Computed density and volume per atom for a set of crystals of four elements

Listed in this table are 9 crystals of four elements, together with their density and volume per atom. All values were calculated with PET-OMAD-S using UPET 0.3.1.

| crystal | density (g/cm³) | volume per atom (Å³) |
|---|---|---|
| Sr2InCdHg4 (R-3m) | 9.91 | 25.247 |
| Na2La2Si3O10 (I4/mmm) | 5.14 | 10.800 |
| Ca3Hg3As2P (P-62m) | 7.32 | 22.748 |
| ScGaAsP (R3m) | 3.80 | 24.096 |
| TiTaSi2C4 (P3m1) | 5.79 | 11.945 |
| Sc4ZnGa2Ru (R-3m) | 5.77 | 17.459 |
| HfSiGe2O8 (Cmm2) | 6.80 | 9.765 |
| TiTaCN (R3m) | 10.37 | 10.202 |
| Mg3ZnSe2S2 (Cmmm) | 4.05 | 18.489 |

The density and the volume per atom do not appear to be related in any systematic way here. The density equals the mean atomic mass divided by the volume per atom. With the mass in u and the volume in Å³, multiplication by 1.6605 gives the density in g/cm³. The values of density lie between 3.80 g/cm³, found for ScGaAsP, and 10.37 g/cm³, found for TiTaCN.